# Results for films with (10-11) faces: ionisation energy and minimum direct gap

The table below lists the ionisation energy and minimum direct gap of 9 films with (10-11) faces, which I calculated with HSE06 in VASP 6.6.1. The geometries came from an earlier relaxation with PBEsol.

```json
[
  {"crystal": "TiO2(10-11)", "crystal structure": "P3_221", "film": "7.8 Å", "ionisation energy (eV)": 9.0, "minimum direct gap (eV)": 5.207},
  {"crystal": "TiZnO3(10-11)", "crystal structure": "R-3", "film": "8.4 Å", "ionisation energy (eV)": 7.8, "minimum direct gap (eV)": 4.458},
  {"crystal": "SiO2(10-11)", "crystal structure": "–", "film": "14 Å, O at the surface", "ionisation energy (eV)": 8.1, "minimum direct gap (eV)": 3.930},
  {"crystal": "Si6SeO11(10-11)", "crystal structure": "–", "film": "14 Å, Se at the surface", "ionisation energy (eV)": 6.8, "minimum direct gap (eV)": 2.523},
  {"crystal": "Si6SO11(10-11)", "crystal structure": "–", "film": "14 Å, S at the surface", "ionisation energy (eV)": 7.2, "minimum direct gap (eV)": 2.394},
  {"crystal": "Mg3P2(10-11)", "crystal structure": "P-3m1", "film": "12.5 Å", "ionisation energy (eV)": 6.0, "minimum direct gap (eV)": 2.153},
  {"crystal": "Ge(10-11)", "crystal structure": "P6_3/mmc", "film": "7.6 Å, H-capped", "ionisation energy (eV)": 5.0, "minimum direct gap (eV)": 1.879},
  {"crystal": "Ag6TeO6(10-11)", "crystal structure": "R-3", "film": "10.0 Å", "ionisation energy (eV)": 6.3, "minimum direct gap (eV)": 1.268},
  {"crystal": "Na3Sb(10-11)", "crystal structure": "P6_3/mmc", "film": "8.3 Å", "ionisation energy (eV)": 3.1, "minimum direct gap (eV)": 0.822}
]
```

TiO2(10-11) had the largest minimum direct gap in the table (5.207 eV), and Na3Sb(10-11) had the smallest minimum direct gap (0.822 eV). There was a general tendency for a higher ionisation energy to go with a larger minimum direct gap.

One exception was SiO2(10-11): its ionisation energy was higher than that of TiZnO3(10-11) (8.1 eV against 7.8 eV), yet its minimum direct gap was smaller (3.930 eV against 4.458 eV). For the 6 crystals that contain oxygen, the minimum direct gap averaged 3.297 eV, compared with 1.618 eV for the remaining ones.